Calculated with r2SCAN in VASP 6.6.1: maximum atomic spin moments for 11 crystals that contain calcium. All structures had been relaxed with PBE+U before these calculations. The mean atomic mass is fixed by the formula and is not a result of the runs.

| crystal | structure | mean atomic mass (u) | max. spin moment of an atom (μB) |
|---|---|---|---|
| CaMn3Ge4O12 | Im-3 | 34 | 4.5 |
| CaMnGe2O6 | C2/c | 34 | 4.5 |
| Ca2MnReO6 | P2_1/c | 42 | 4.4 |
| Ca2MnGaO5 | Cc | 32 | 3.8 |
| CaCrSnO5 | C2/c | 36 | 2.2 |
| Ca4Ni6O13 | Fmm2 | 31 | 1.9 |
| Ca2VSi2O8 | P4bm | 24 | 1.0 |
| Ca7VCo2O12 | R32 | 29 | 1.0 |
| CaVSb2O6 | R3 | 43 | 1.0 |
| Ca3VCuO6 | C2/c | 30 | 0.9 |
| Ba2CaV2O8 | R-3m | 42 | 0.0 |

In this set, maximum atomic spin moment does not follow mean atomic mass in any clear way. For the 4 crystals that contain manganese, mean maximum atomic spin moment is 4.3 μB. For all others it is 1.1 μB.